Here we collect calculated minimum direct gaps for 10 crystals of three elements. The calculations used r2SCAN+D3(BJ)-ATM and were run in the unnamed plane-wave code. We took the structures as relaxed with PBE+D3(BJ) and did not relax them again. Keep in mind that the mean atomic mass is taken from the formula and is not an outcome of the calculations.

```
crystal,structure,minimum direct gap (eV),mean atomic mass (u)
AlB3N4,Imm2,3.3,14.43
InB3N4,Imm2,0.7,25.41
V2Mo2O11,R-3m,0.9,31.32
ZnSnF6,Pm,2.6,37.26
ZrPtS4,P2/c,1.1,69.09
In2SeS,Cm,0.9,85.17
CaPTe3,R-3,1.7,90.77
Sb4Te3S3,Cm,0.6,96.60
BiSbTe3,Cm,0.3,142.71
Bi3SbTe6,Cm,0.4,151.43
```

AlB3N4 has the largest minimum direct gap in the table (3.3 eV), and BiSbTe3 the smallest (0.3 eV). Crystals with a larger minimum direct gap mostly have a lower mean atomic mass, though this is a tendency and not a strict rule. CaPTe3 and InB3N4 go against this trend. CaPTe3 has the larger minimum direct gap of the two (1.7 eV against 0.7 eV), yet its mean atomic mass (90.77 u) is higher than that of InB3N4 (25.41 u). Of the crystals in the table, 3 contain antimony. Their mean minimum direct gap is 0.4 eV, while the others average 1.6 eV.